### Maximum atomic spin moment, maximum gap near the Fermi level and outward shift of the neighbours of point defects in crystals that contain sodium

The table lists the maximum atomic spin moment, maximum gap near the Fermi level and outward shift of the neighbours of 10 point defects in crystals that contain sodium. All values were calculated with PBEsol in VASP.

| crystal | crystal structure | defect | max. spin moment of an atom (μB) | max. gap near the Fermi level (eV) | mean outward shift of neighbours (Å) |
|---|---|---|---|---|---|
| NaMnO2 | P-1 | Na vacancy, cell of 23 atoms | 3.5 | 0.6 | 0.17 |
| NaLiNb2O6 | R3 | Li-on-Nb antisite (site 1 of 2), cell of 40 atoms | 0.6 | 2.1 | 0.10 |
| K2NaAlF6 | Fm-3m | F vacancy, cell of 39 atoms | 0.1 | 5.1 | 0.00 |
| Na3CuO2 | Ibam | Na vacancy (11-fold site), cell of 23 atoms | 0.3 | 1.3 | −0.09 |
| Na2PdC2 | P-3m1 | Pd-on-Na antisite, −2% biaxial strain in the (0001) plane, cell of 30 atoms | 0.3 | 0.4 | −0.34 |
| NaCl | rock salt | Cl vacancy, cell of 53 atoms | 0.0 | 3.9 | 0.00 |
| NaLiTaNbO6 | R3 | Na vacancy, cell of 39 atoms | 0.1 | 3.0 | 0.06 |
| Na2S | Pnma | Na vacancy (3-fold site), cell of 23 atoms | 0.1 | 2.3 | 0.16 |
| Na2AlCoO4 | C2/m | Co vacancy, cell of 31 atoms | 0.8 | 0.7 | 0.22 |
| NaBiF6 | Fm-3m | Bi vacancy, cell of 31 atoms | 0.8 | 0.9 | −0.41 |

As a rule, the maximum atomic spin moment is smaller where the maximum gap near the Fermi level is larger. The rule is not strict. Not every pair fits. For the Bi vacancy in NaBiF6 the maximum gap near the Fermi level is 0.9 eV and the maximum atomic spin moment is 0.8 μB. For the Pd-on-Na antisite in Na2PdC2 they are 0.4 eV and 0.3 μB. The maximum atomic spin moment of the Bi vacancy in NaBiF6 is larger, although its maximum gap near the Fermi level is larger. The F vacancy in K2NaAlF6 has the largest maximum gap near the Fermi level in the table, 5.1 eV. The Pd-on-Na antisite in Na2PdC2 has the smallest maximum gap near the Fermi level, 0.4 eV.